The table below lists the maximum atomic spin moment, maximum shift of a host atom and density of states near the Fermi level of 9 point defects in crystals that contain iron, as they were calculated with PBE in the unnamed code.

| crystal | crystal structure | defect | max. spin moment of an atom (μB) | max. shift of a host atom (Å) | DOS within 0.4 eV of the Fermi level (states/eV per atom) |
|---|---|---|---|---|---|
| FeCu2GeS4 | I-42m | Ge vacancy, cell of 31 atoms | 2.946 | 0.11 | 0.5 |
| FeCuIr4Se8 | F-43m | Se vacancy (next to 1 Fe and 3 Ir), cell of 27 atoms | 3.014 | 0.21 | 0.5 |
| TiFeB2 | Pmn2_1 | Fe-on-Ti antisite, cell of 32 atoms | 1.839 | 0.07 | 0.6 |
| V2MnFe | P4/mmm | V vacancy, cell of 31 atoms | 0.243 | 0.09 | 0.8 |
| AlFe3 | Fm-3m | Fe vacancy (next to 4 Al and 4 Fe), cell of 31 atoms | 2.429 | 0.19 | 0.9 |
| FeNiPt | Cm | Pt-on-Fe antisite (next to 3 Fe, 6 Ni and 3 Pt), cell of 36 atoms | 2.984 | 0.08 | 1.0 |
| MnFe7N2 | P4/mmm | Mn vacancy, cell of 39 atoms | 3.618 | 0.02 | 1.0 |
| MnFeNi | I4mm | Ni-on-Mn antisite, cell of 54 atoms | 2.615 | 0.05 | 1.1 |
| FeCoNi | P3m1 | Co-on-Fe antisite, cell of 27 atoms | 2.555 | 0.01 | 1.2 |

In most cases, a crystal with a higher density of states near the Fermi level than another had a smaller maximum shift of a host atom. This did not hold for the Fe vacancy in AlFe3 and the Fe-on-Ti antisite in TiFeB2. The density of states near the Fermi level of the Fe vacancy in AlFe3 was higher (0.9 states/eV per atom against 0.6 states/eV per atom), while its maximum shift of a host atom was larger (0.19 Å against 0.07 Å). For the 3 crystals that contain nickel, the mean density of states near the Fermi level was 1.1 states/eV per atom. For the rest of the table it was 0.7 states/eV per atom.